**Computed values of maximum gap near the Fermi level, distance to the site's neighbours and change in volume per atom across point defects in crystals that contain sulfur**

For 12 point defects in crystals that contain sulfur, the maximum gap near the Fermi level, distance to the site's neighbours and change in volume per atom were calculated with PBE using GPAW 26.7.0. The results are collected in the following table.

| crystal | crystal structure | defect | max. gap near the Fermi level (eV) | mean distance to neighbours (Å) | change in volume (%) |
|---|---|---|---|---|---|
| NaLi2AgS2 | P-4m2 | Cd-doped, cell of 24 atoms | 0.512 | 2.7778 | 3.7 |
| InS | Pnnm | 6.25% As | 0.871 | 2.6874 | 3.3 |
| WSBr | F-43m | 25% Te | 0.290 | 2.8155 | 2.5 |
| LiInS2 | I-42d | 6.25% Sb | 0.681 | 2.8072 | 2.2 |
| SnPb2TeS2 | P3m1 | Bi-doped, cell of 24 atoms | 0.215 | 3.1593 | 2.2 |
| CdPb2SeS2 | P3m1 | Bi-doped, cell of 24 atoms | 0.565 | 2.9186 | 2.0 |
| Mg3Zn4CdS8 | Pm | 25% Al | 1.964 | 2.3417 | 1.6 |
| GaInS3 | Cm | 16.7% Ti | 0.898 | 2.3489 | 1.2 |
| Cd2HgS3 | P3m1 | In-doped, cell of 24 atoms | 0.467 | 2.5367 | 1.0 |
| Al2CS | R3m | P-doped, cell of 28 atoms | 1.118 | 2.3378 | 0.2 |
| ZnCd3S4 | P-43m | Li-doped, cell of 32 atoms | 1.378 | 2.4524 | 0.1 |
| ZnS | P6_3mc | 12.5% P | 0.927 | 2.3987 | 0.1 |

At the two ends of the range in maximum gap near the Fermi level are Bi-doped SnPb2TeS2, with 0.215 eV, and Mg3Zn4CdS8 with 25% Al, with 1.964 eV. Crystals with a larger maximum gap near the Fermi level tend to have a smaller distance to the site's neighbours, although the relation is not strict. The tendency does not hold for LiInS2 with 6.25% Sb and In-doped Cd2HgS3: with 0.681 eV the maximum gap near the Fermi level of LiInS2 with 6.25% Sb is larger than the 0.467 eV of In-doped Cd2HgS3, while the distance to the site's neighbours of LiInS2 with 6.25% Sb, 2.8072 Å, is larger than that of In-doped Cd2HgS3, 2.5367 Å. The 3 crystals that contain zinc have a mean maximum gap near the Fermi level of 1.423 eV, compared with 0.624 eV for the remaining ones.